Young's modulus and basal-plane lattice thermal conductivity at 300 K for a set of crystals of space group P3m1

Below are Young's modulus and basal-plane lattice thermal conductivity at 300 K of 14 crystals of space group P3m1, calculated with PET-OMAD-S using UPET.

```
crystal      Young's modulus (GPa)  basal-plane lattice thermal conductivity at 300 K (W/(m K))
CdHgS2                       41.11                                                         2.35
InCuSe2                      50.09                                                         4.29
MgCd2Te3                     32.19                                                         5.20
AlIn2Sb3                     60.69                                                        10.47
Ga2In4As3P3                  76.37                                                        14.34
AlIn2As3                     70.57                                                        15.42
Ga6Sb2AsP3                   88.19                                                        16.17
GaB2Sb3                     101.08                                                        31.66
AlIn2P3                      85.90                                                        32.04
GaAlAs2                      90.91                                                        32.45
ZnBeS2                      116.20                                                        35.60
MgZnO2                      110.29                                                        41.92
Al2GaP3                     110.05                                                        48.15
Al2GaN3                     275.18                                                       152.82
```

The basal-plane lattice thermal conductivity at 300 K is highest for Al2GaN3 and lowest for CdHgS2, at 152.82 W/(m K) and 2.35 W/(m K) respectively. As a rule, the entries with a higher basal-plane lattice thermal conductivity at 300 K are also those with a higher Young's modulus. The trend does not hold for Al2GaP3 and ZnBeS2. Although the basal-plane lattice thermal conductivity at 300 K of Al2GaP3 is higher (48.15 W/(m K) versus 35.60 W/(m K)), its Young's modulus is lower (110.05 GPa versus 116.20 GPa). In AlIn2P3 32.04 W/(m K), AlIn2As3 15.42 W/(m K), AlIn2Sb3 10.47 W/(m K), only one element changes, going down a group, and the basal-plane lattice thermal conductivity at 300 K decreases every time.